**Films with (11-20) faces: surface energy and work function**

The table below gives the surface energy and work function of 13 films with (11-20) faces, calculated with r2SCAN in VASP.

| crystal | crystal structure | film | surface energy (J/m²) | work function (eV) |
|---|---|---|---|---|
| SrGe2(11-20) | CdI2 type | 8.2 Å | 0.7 | 3.6 |
| SrGaSiH(11-20) | P3m1 | 6.2 Å | 0.9 | 3.9 |
| V6Mo(11-20) | R-3 | 11.1 Å | 3.1 | 4.2 |
| LaHg2(11-20) | P6/mmm | 12.5 Å | 0.9 | 3.9 |
| Ag(11-20) | P6_3/mmc | 8.6 Å | 1.0 | 4.1 |
| Si3C(11-20) | P3m1 | 5.1 Å | 1.0 | 5.3 |
| TaN(11-20) | WC type | 5.9 Å | 3.4 | 4.5 |
| TiV2C2(11-20) | R-3m | 10.3 Å | 3.5 | 3.5 |
| SrPdP(11-20) | P6_3/mmc | 8.2 Å | 1.1 | 3.5 |
| CoNiSi4(11-20) | R-3m | 5.7 Å | 1.8 | 5.0 |
| Al3Ni2(11-20) | P-3m1 | 6.0 Å | 1.9 | 4.8 |
| MoP(11-20) | WC type | 9.6 Å | 2.6 | 4.6 |
| Hf2Ti2C3N(11-20) | R-3m | 4.7 Å | 3.7 | 3.7 |

Across these entries, the surface energy and the work function vary without an evident pattern between them. On average, the work function is 3.7 eV for the 3 crystals that contain strontium, and 4.4 eV for the rest.